Listed below are maximum gap near the Fermi level and defect formation energy of 11 point defects in crystals that contain silicon. All values were calculated with PBEsol using VASP.

| crystal | crystal structure | defect | max. gap near the Fermi level (eV) | defect formation energy (eV) |
|---|---|---|---|---|
| SiGe5N8 | Cc | Si-on-Ge antisite (site 1 of 5), cell of 28 atoms | 2.734 | -2.28 |
| Si7Ge3 | Imm2 | Ge-on-Si antisite (site 4 of 4), cell of 30 atoms | 0.479 | -0.03 |
| SiO2 | P1 | Li interstitial, cell of 25 atoms | 5.236 | 1.08 |
| HfSiGeSnO8 | I-4m2 | H interstitial, cell of 25 atoms | 2.126 | 1.11 |
| HfSi3O8 | C2 | Si interstitial, cell of 25 atoms | 2.214 | 3.11 |
| SnSiO4 | Cmmm | O vacancy (next to 1 Si and 2 Sn), +2% biaxial strain in the (001) plane, cell of 23 atoms | 2.127 | 3.60 |
| SiC | P6_3mc | C-on-Si antisite (site 2 of 2), cell of 32 atoms | 1.370 | 4.40 |
| Ti2Pt2SiGe | R3m | Ti vacancy (site 1 of 2), cell of 23 atoms | 0.494 | 4.50 |
| Si2GeN4 | Pm | N vacancy (site 1 of 8), cell of 27 atoms | 1.233 | 5.27 |
| MgZnSi2O6 | R3 | O vacancy (next to 2 Si and 1 Zn), cell of 39 atoms | 3.345 | 5.53 |
| SiGeN2O | Cm | Si vacancy, cell of 29 atoms | 2.309 | 13.09 |

No clear link between defect formation energy and maximum gap near the Fermi level appears here. The defect formation energy is highest for the Si vacancy in SiGeN2O and lowest for the Si-on-Ge antisite in SiGe5N8. Neutral defects only. Their energies are for atoms exchanged with the pure elements.